Computed minimum direct gaps of selected crystals of space group Cm that contain sulfur

Below are the minimum direct gaps of 9 crystals of space group Cm that contain sulfur. They were calculated, not measured. The method was r2SCAN+D3(BJ), and the program was VASP. The column of mean atomic mass was not calculated. It is derived from each formula.

```
crystal	mean atomic mass (u)	minimum direct gap (eV)
Hf3Se5S	106.93	1.101
Ga2SeS	62.62	2.143
Zr2Hf3SeS9	72.36	1.232
Sn4Se5S3	80.49	1.249
ZrSn2Se3S3	73.53	1.023
Ga4In2SeS5	62.32	1.500
Nb2SeS3Br4	68.06	1.437
Hf3Te2Se3S	117.74	0.453
GaIn3S4	67.80	1.285
```

In most pairs of crystals, the one with the larger minimum direct gap has the lower mean atomic mass. Compare Hf3Se5S with ZrSn2Se3S3. Hf3Se5S has the larger minimum direct gap of the two, 1.101 eV against 1.023 eV. Its mean atomic mass is still higher, 106.93 u against 73.53 u. This pair is an exception. The largest minimum direct gap in the table belongs to Ga2SeS, with 2.143 eV. The smallest belongs to Hf3Te2Se3S, with 0.453 eV.